Fermi velocity and density of crystals that contain zirconium

The following table gives calculated Fermi velocity and density for 6 crystals that contain zirconium. The calculations used PBEsol and were carried out in VASP. Do not count the mean atomic mass among the computed results. It is fixed by the formula.

```
crystal   structure  mean atomic mass (u)  mean Fermi velocity (×10⁵ m/s)  density (g/cm³)
ZrZnAg2     Heusler                  93.1                             5.7              9.0
ZrNb3          P2/m                  92.5                             3.5              8.3
ZrInFeCo      F-43m                  80.2                             2.2              9.1
ZrHfSiC         R3m                  77.5                             5.7              8.3
ZrTiSiGe         Pm                  60.0                             3.5              6.0
ZrTi2O         Cmmm                  50.7                             2.9              5.8
```

The table shows a positive tendency between density and mean atomic mass. A higher density mostly comes with a higher mean atomic mass. A counterexample: ZrInFeCo (density 9.1 g/cm³, mean atomic mass 80.2 u) and ZrZnAg2 (density 9.0 g/cm³, mean atomic mass 93.1 u). The density of ZrInFeCo is higher, yet its mean atomic mass is lower. For reference, the density of a crystal equals its mean atomic mass over its volume per atom. If the mass is in u and the volume in Å³, a factor of 1.6605 converts the result to g/cm³. The density spans a range from 5.8 g/cm³ for ZrTi2O up to 9.1 g/cm³ for ZrInFeCo.